For 11 crystals that contain vanadium, the volume per atom, band gap on the k-point mesh and formation energy were computed with PBE+U using VASP, and the results are given in the table. A gap below 0.1 eV counts as zero.

```
crystal               volume per atom (Å³)  gap on the k-point mesh (eV)  formation energy (eV/atom)
V2MnCoO6 (R3)                        10.73                           0.1                      -2.119
V9FeO15F5 (Amm2)                     11.04                           0.2                      -2.570
MgV4CoO8 (Cm)                        11.19                           1.6                      -2.481
Sr3VCr2O9 (P6_3/mmc)                 12.09                           0.2                      -2.724
BaNb4V2O16 (Amm2)                    13.26                           0.9                      -2.809
V3Pd2O9 (Cc)                         13.48                           0.8                      -1.770
Na3Sr2VO6 (Fddd)                     14.04                           2.2                      -2.423
Ba4VFeO8 (Cmmm)                      15.48                           1.5                      -2.764
Ba3V2O8 (R-3m)                       16.46                           3.8                      -3.050
RbVSn3O9 (P-6c2)                     18.40                           1.6                      -1.952
RbVW2O8 (C2/m)                       19.13                           2.1                      -2.272
```

In most cases, a crystal with a larger band gap on the k-point mesh than another also has the larger volume per atom of the two. Against this tendency, the volume per atom of MgV4CoO8 is smaller than that of V3Pd2O9, 11.19 Å³ as opposed to 13.48 Å³, even though MgV4CoO8 has the larger band gap on the k-point mesh of the two (1.6 eV as opposed to 0.8 eV). Averaged over the 3 crystals that contain barium, the band gap on the k-point mesh is 2.1 eV. The remaining crystals give a mean of 1.1 eV.

It remains open, from calculations like these, whether each crystal can be made. Some of them exist only on paper.